The following table gives calculated values of minimum direct gap, lattice parameter c, volume per atom and maximum zone-centre phonon frequency without LO shift for 9 crystals with the wurtzite structure. All calculations used vdW-DF-cx and were run in SIESTA 5.4.2.

\begin{tabular}{lrrrr}
\hline
crystal & minimum direct gap (eV) & c (Å) & volume per atom (Å³) & max. phonon at Γ, no LO shift (cm⁻¹) \\
\hline
LiI & 4.54 & 7.42 & 33.73 & 303.3 \\
SiSn & 0.18 & 7.04 & 27.69 & 343.3 \\
CdS & 1.25 & 6.76 & 25.28 & 293.5 \\
LiBr & 4.98 & 6.72 & 26.00 & 343.8 \\
ZnSe & 1.40 & 6.60 & 23.30 & 219.4 \\
LiCl & 5.88 & 6.22 & 21.43 & 357.4 \\
BP & 2.74 & 5.33 & 11.92 & 813.9 \\
GaN & 1.81 & 5.23 & 11.67 & 659.8 \\
LiF & 7.36 & 4.79 & 10.69 & 508.2 \\
\hline
\end{tabular}

The volume per atom is largest for LiI and smallest for LiF, at 33.73 Å³ and 10.69 Å³ respectively. As a rule, though not without exception, a crystal with a larger volume per atom also has a larger lattice parameter c. The trend does not hold for every pair. LiBr has the larger volume per atom (26.00 Å³ against 25.28 Å³), yet its lattice parameter c is smaller than that of CdS (6.72 Å against 6.76 Å). Consider LiF 10.69 Å³, LiCl 21.43 Å³, LiBr 26.00 Å³, LiI 33.73 Å³. Only one element is exchanged, each time for the next one down the group, and the volume per atom rises every time.